For this report I calculated the defect formation energy and maximum gap near the Fermi level of 12 point defects in crystals that contain oxygen with PBE, using GPAW, and the results are collected in the table.

| crystal | crystal structure | defect | defect formation energy (eV) | max. gap near the Fermi level (eV) |
|---|---|---|---|---|
| Y2TaNbO8 | C2 | O vacancy (site 4 of 4), cell of 23 atoms | 6.101 | 2.7 |
| CaZrNb2O8 | C2 | O vacancy (site 1 of 4), cell of 23 atoms | 5.408 | 2.4 |
| MgZn2O3 | P3m1 | Mg vacancy, +0.75% biaxial strain in the (0001) plane, cell of 23 atoms | 7.863 | 1.3 |
| BaZrO3 | cubic perovskite | O vacancy, cell of 34 atoms | 6.484 | 2.8 |
| CuAgO | Cmme | Ag vacancy, cell of 23 atoms | 0.418 | 0.4 |
| ZrTiPb2O6 | P4mm | O vacancy (next to 1 Ti), cell of 29 atoms | 4.628 | 1.3 |
| AlInO3 | P6_3/mmc | O vacancy (4-fold site), cell of 29 atoms | 4.464 | 0.9 |
| GeO2 | Pa-3 | O interstitial, cell of 25 atoms | 4.893 | 0.8 |
| TaNO | P2_1/c | O interstitial, cell of 25 atoms | 1.887 | 1.6 |
| NaO | P-62m | Na vacancy (site 1 of 2), cell of 35 atoms | 2.281 | 1.8 |
| Cd2Sn3O8 | C2/m | Cd-on-Sn antisite (site 2 of 2), cell of 26 atoms | 4.936 | 0.8 |
| SiO2 | P4_12_12 | O vacancy, cell of 23 atoms | 0.847 | 5.5 |

I found the largest maximum gap near the Fermi level for the O vacancy in SiO2, at 5.5 eV, while the smallest belongs to the Ag vacancy in CuAgO, at 0.4 eV. For these crystals, knowing the defect formation energy does not tell me much about the maximum gap near the Fermi level. For the defects, which are neutral, the energies are calculated with the pure elements as the source and sink of atoms.